### Films with (11-20) faces: ionisation energy, electron affinity and band gap

For 18 films with (11-20) faces the table gives ionisation energy, electron affinity and band gap. The numbers were calculated with revPBE+D3(BJ), run in CP2K. The crystal structures were relaxed beforehand with PBE, a different method from the one used here.

\begin{tabular}{lrrrrr}
\hline
crystal & crystal structure & film & ionisation energy (eV) & electron affinity (eV) & band gap (eV) \\
\hline
Al2AsP(11-20) & R3m & 6.0 Å & 5.3 & 5.0 & 0.363 \\
GaIn4Sb3As2(11-20) & R3m & 6.8 Å & 4.7 & 4.2 & 0.457 \\
InBP2(11-20) & R3m & 7.4 Å & 4.9 & 4.3 & 0.641 \\
Al2GaIn2P5(11-20) & R3m & 6.0 Å & 5.6 & 4.8 & 0.721 \\
Si2GeC(11-20) & R3m & 3.6 Å & 5.1 & 4.2 & 0.874 \\
InAlN2(11-20) & P3m1 & 10.0 Å & 5.2 & 4.2 & 1.059 \\
InN(11-20) & wurtzite & 3.6 Å & 5.4 & 4.2 & 1.158 \\
GaInAsN(11-20) & P3m1 & 3.7 Å & 5.0 & 3.7 & 1.368 \\
CdTe(11-20) & wurtzite & 14.0 Å & 4.9 & 3.5 & 1.407 \\
ZnCdSe2(11-20) & R3m & 6.3 Å & 5.6 & 3.8 & 1.801 \\
AlGaO3(11-20) & R-3 & 9.9 Å & 6.9 & 4.7 & 2.218 \\
AlB3N4(11-20) & P3m1 & 5.4 Å & 5.4 & 2.9 & 2.471 \\
LaGaO3(11-20) & R-3c & 8.4 Å & 6.0 & 3.4 & 2.617 \\
AlH3(11-20) & R-3c & 4.5 Å & 6.5 & 3.4 & 3.087 \\
Cs2RbNaI4(11-20) & – & 11 Å, Na at the surface & 5.3 & 1.7 & 3.551 \\
Cs2RbTlI4(11-20) & – & 11 Å, Tl at the surface & 5.2 & 1.7 & 3.573 \\
CsRbI2(11-20) & – & 11 Å, Rb at the surface & 5.1 & 1.5 & 3.582 \\
Cs2RbKI4(11-20) & – & 11 Å, K at the surface & 5.2 & 1.6 & 3.587 \\
\hline
\end{tabular}

A larger band gap usually comes with a smaller electron affinity here, with some exceptions. AlGaO3(11-20) breaks this: its band gap is larger than that of GaIn4Sb3As2(11-20), 2.218 eV against 0.457 eV, yet its electron affinity is larger, 4.7 eV against 4.2 eV.

Al2AsP(11-20) has the largest electron affinity in the table, 5.0 eV, while CsRbI2(11-20) has the smallest, 1.5 eV. For the 4 crystals that contain rubidium, the mean electron affinity comes to 1.6 eV. The others average 4.0 eV.